What follows are calculated density of states near the Fermi level and lattice parameter a for 9 crystals of space group P-6m2 that contain chlorine. I did the calculations in VASP at the r2SCAN level. The mean atomic mass is not something I calculated. It follows directly from the formula.

\begin{tabular}{lrrr}
\hline
crystal & DOS within 0.2 eV of the Fermi level (states/eV per atom) & a (Å) & mean atomic mass (u) \\
\hline
Zn2PCl & 0.121 & 4.230 & 49.30 \\
Cd2AsCl & 0.215 & 4.068 & 83.80 \\
Na2NCl & 0.293 & 3.869 & 23.86 \\
Mn4AsC2Cl & 0.346 & 3.137 & 44.27 \\
Co4AsC2Cl & 0.397 & 3.011 & 46.27 \\
Fe4AsC2Cl & 0.468 & 3.090 & 44.72 \\
Cs2SnPCl & 0.471 & 4.656 & 90.19 \\
Cs2TiPCl & 0.536 & 4.297 & 76.02 \\
V4AsC2Cl & 0.857 & 3.116 & 42.27 \\
\hline
\end{tabular}

The density of states near the Fermi level ranges from 0.121 states/eV per atom for Zn2PCl up to 0.857 states/eV per atom for V4AsC2Cl. I can't find any clear relation between lattice parameter a and density of states near the Fermi level in this table. Although Mn4AsC2Cl and V4AsC2Cl are about level in lattice parameter a, at 3.137 Å and 3.116 Å, they are well apart in density of states near the Fermi level, at 0.346 states/eV per atom and 0.857 states/eV per atom.

One caveat: calculations of this sort cannot confirm that every crystal here can be made, and some are only known on paper.